The table below lists the density and Debye temperature of 14 crystals of space group Amm2, all calculated with PET-OMat-S in UPET 0.3.1.

| crystal | density (g/cm³) | elastic Debye temperature (K) |
|---|---|---|
| Al4SbAs3 | 3.7 | 347.51 |
| GaIn3N4 | 6.5 | 420.69 |
| TiAl3CoNiRh2 | 7.1 | 369.81 |
| Ge3Pb4C | 7.4 | 156.42 |
| MnFe3Co4B4 | 7.9 | 640.57 |
| TiWSi2Ge2 | 8.1 | 477.11 |
| Zr3Ta2CN4 | 9.8 | 532.74 |
| Hf2Ni8As3P | 9.9 | 366.68 |
| Zr2NiPt | 10.0 | 264.71 |
| MnFeNi9Pt | 10.0 | 434.42 |
| Hf4TiCrC2N4 | 10.9 | 552.72 |
| Co2Ni2Pd3Pt | 11.7 | 366.56 |
| TaNb4W2Mo3 | 11.8 | 314.46 |
| Co4Ir2WMo | 14.6 | 440.22 |

In this table there is no clear relation between the Debye temperature and the density. Some of these crystals exist only on paper, and calculations of this kind do not show whether all of them can be made.